Using the unnamed code at the r2SCAN+SOC level, we calculated the work function and density of states near the Fermi level of 16 films with (100) faces. The results are tabulated below. Before these calculations, all structures had been relaxed with r2SCAN.

| crystal | crystal structure | film | work function (eV) | DOS within 0.2 eV of the Fermi level (states/eV per atom) |
|---|---|---|---|---|
| PtRu3(100) | Imm2 | 8.1 Å | 4.755 | 1.362 |
| Rh2Ru5(100) | C2/m | 8.8 Å | 4.759 | 1.211 |
| Nb5W2(100) | I4/mmm | 6.4 Å | 3.751 | 1.090 |
| Zr2Sb(100) | I4/mmm | 8.2 Å | 3.704 | 1.049 |
| WMo8(100) | I4/mmm | 9.4 Å | 3.764 | 0.934 |
| Cu2SiTe3(100) | Imm2 | 6.3 Å | 5.181 | 0.743 |
| ThPt2Si2(100) | P4/nmm | 4.3 Å | 4.334 | 0.713 |
| Nb2Mo3(100) | C2/m | 13.0 Å | 4.005 | 0.713 |
| ThOs2Si2(100) | I4/mmm | 8.4 Å | 4.338 | 0.623 |
| TiAu4(100) | I4/m | 9.7 Å | 5.072 | 0.596 |
| WSiGe(100) | I4mm | 9.8 Å | 4.912 | 0.527 |
| TiTaSi4(100) | Amm2 | 7.1 Å | 4.757 | 0.405 |
| In(100) | I4/mmm | 16.8 Å | 3.971 | 0.379 |
| BaPt4Si4(100) | I4/m | 8.4 Å | 4.194 | 0.340 |
| InBiS2(100) | P2_1/m | 12.5 Å | 4.687 | 0.182 |
| TiWO4(100) | I-4m2 | 7.8 Å | 3.648 | 0.148 |

No clear trend links the work function to the density of states near the Fermi level across this set. For the 3 entries that contain titanium, the mean density of states near the Fermi level comes to 0.383 states/eV per atom. For all other entries it is 0.759 states/eV per atom.